**Density, volume per atom and formation energy of crystals of space group Fmm2**

For 13 crystals of space group Fmm2, we calculated the density, volume per atom and formation energy with PBEsol as implemented in VASP 6.6.1.

\begin{tabular}{lrrr}
\hline
crystal & density (g/cm³) & volume per atom (Å³) & formation energy (eV/atom) \\
\hline
Hf4TaNb2VN8 & 12.14 & 10.6 & -1.608 \\
Ag2HgSnTe2S2 & 6.30 & 28.2 & -0.141 \\
In2Ag2TeSe3 & 5.87 & 28.6 & -0.319 \\
Al2In2Sb3As & 4.99 & 30.1 & -0.130 \\
ZrHfTa2Si2 & 11.23 & 16.9 & -0.713 \\
NiAg10PdSn4 & 10.24 & 17.4 & -0.071 \\
Al3InAg2 & 6.21 & 18.3 & 0.017 \\
HfTa3Si2 & 13.19 & 16.3 & -0.643 \\
AlGaAsP & 3.91 & 21.5 & -0.422 \\
Zr5HfAgAu2 & 10.28 & 20.4 & -0.338 \\
TaNb7P8 & 7.20 & 15.6 & -1.083 \\
FeAg2SnS4 & 4.94 & 21.8 & -0.248 \\
Al2Ga2Bi3As & 6.34 & 29.3 & -0.008 \\
\hline
\end{tabular}

In most cases, the crystals with the larger volume per atom have the lower density. Al2Ga2Bi3As and AlGaAsP run against this tendency. Al2Ga2Bi3As has the larger volume per atom of the two (29.3 Å³ against 21.5 Å³), yet its density is higher (6.34 g/cm³ against 3.91 g/cm³). Although the atoms of Al2Ga2Bi3As occupy more volume than those of AlGaAsP, Al2Ga2Bi3As is denser. The reason is the mean atomic mass, which is 112 u for Al2Ga2Bi3As and 51 u for AlGaAsP. Density is this mass divided by the volume per atom, so the heavier atoms outweigh the larger volume.